Notes on defect formation energy, outward shift of the neighbours and maximum shift of a host atom of silicon vacancies

This table holds the defect formation energy, outward shift of the neighbours and maximum shift of a host atom of 15 silicon vacancies, calculated with PBEsol in VASP.

| crystal | crystal structure | defect | defect formation energy (eV) | mean outward shift of neighbours (Å) | max. shift of a host atom (Å) |
|---|---|---|---|---|---|
| HfTaSi2 | P4/mmm | Si vacancy (next to 4 Hf and 2 Ta), cell of 31 atoms | 1.789 | 0.03 | 0.1 |
| ZrHfTi2Si8 | C222 | Si vacancy (next to 2 Hf, 9 Si and 3 Ti), cell of 35 atoms | 2.615 | −0.03 | 0.4 |
| Si2GeSnO8 | C2/m | Si vacancy, cell of 35 atoms | 13.682 | 0.19 | 0.4 |
| HfSiC2 | P3m1 | Si vacancy (site 2 of 3), cell of 35 atoms | 6.576 | 0.40 | 0.5 |
| Co3NiSi8 | R-3m | Si vacancy (site 4 of 4), cell of 35 atoms | 2.306 | −0.02 | 0.1 |
| ZnSiO3 | R32 | Si vacancy, cell of 39 atoms | 11.286 | 0.22 | 0.3 |
| SiC | NiAs type | Si vacancy, cell of 35 atoms | 2.666 | 0.06 | 0.4 |
| PdPtSi | I-4m2 | Si vacancy, cell of 23 atoms | 2.317 | −0.04 | 0.1 |
| Sc2ZnSiO6 | P2_1/c | Si vacancy, cell of 39 atoms | 13.091 | 0.17 | 0.3 |
| YIr2Si2 | P4/nmm | Si vacancy (5-fold site), cell of 29 atoms | 4.055 | −0.23 | 0.6 |
| SrSi2 | P4_132 | Si vacancy, cell of 23 atoms | 0.529 | −0.09 | 0.4 |
| TiSiC2 | P3m1 | Si vacancy (site 3 of 4), cell of 47 atoms | 7.541 | 0.43 | 0.5 |
| Si5Ge2 | R3m | Si vacancy (site 6 of 10), cell of 41 atoms | 2.534 | −0.43 | 0.7 |
| Si5Sn | P-3m1 | Si vacancy (site 2 of 5), cell of 35 atoms | 1.211 | −0.47 | 2.0 |
| Si4SeN4O | Cm | Si vacancy (4-fold site), cell of 29 atoms | 12.437 | 0.14 | 0.4 |

I get the highest defect formation energy for the Si vacancy in Si2GeSnO8, at 13.682 eV, and the lowest defect formation energy for the Si vacancy in SrSi2, at 0.529 eV. Sorting by defect formation energy roughly sorts by outward shift of the neighbours too, since higher defect formation energies tend to come with larger outward shifts of the neighbours. I note the Si vacancy in YIr2Si2 against the Si vacancy in HfTaSi2 as an exception: the defect formation energy is 4.055 eV vs. 1.789 eV, so the defect formation energy of the Si vacancy in YIr2Si2 is higher, while its outward shift of the neighbours, −0.23 Å, is smaller than the 0.03 Å I get for the Si vacancy in HfTaSi2. Among the entries, 4 crystals contain oxygen. Their mean defect formation energy is 12.624 eV, while the others average 3.104 eV.